## Computed basal-plane lattice thermal conductivity at 300 K and maximum zone-centre phonon frequency without LO shift, crystals of space group P3m1

Included here are 8 crystals of space group P3m1, each with its basal-plane lattice thermal conductivity at 300 K and maximum zone-centre phonon frequency without LO shift. The calculations were carried out in the unnamed plane-wave code at the r2SCAN level.

```
crystal	basal-plane lattice thermal conductivity at 300 K (W/(m K))	max. phonon at Γ, no LO shift (cm⁻¹)
Al3Ga3AsP5	54.9	472
ZnCd5S6	7.9	326
Zn6SeS5	20.4	339
GaB2Sb3	52.5	580
Ga2In4Sb3As3	10.6	224
GaB2P3	84.2	766
GaB2As3	79.8	668
Cd5HgTe4Se2	1.9	185
```

On the whole, maximum zone-centre phonon frequency without LO shift and basal-plane lattice thermal conductivity at 300 K rise together: where the maximum zone-centre phonon frequency without LO shift is higher, the basal-plane lattice thermal conductivity at 300 K tends to be higher as well. ZnCd5S6 and Ga2In4Sb3As3 go against this tendency. The maximum zone-centre phonon frequency without LO shift of ZnCd5S6 is higher (326 cm⁻¹ compared with 224 cm⁻¹), but its basal-plane lattice thermal conductivity at 300 K, at 7.9 W/(m K), is lower than the 10.6 W/(m K) of Ga2In4Sb3As3. Moving down the group in the series GaB2P3 766 cm⁻¹, GaB2As3 668 cm⁻¹, GaB2Sb3 580 cm⁻¹, the maximum zone-centre phonon frequency without LO shift goes down with each step.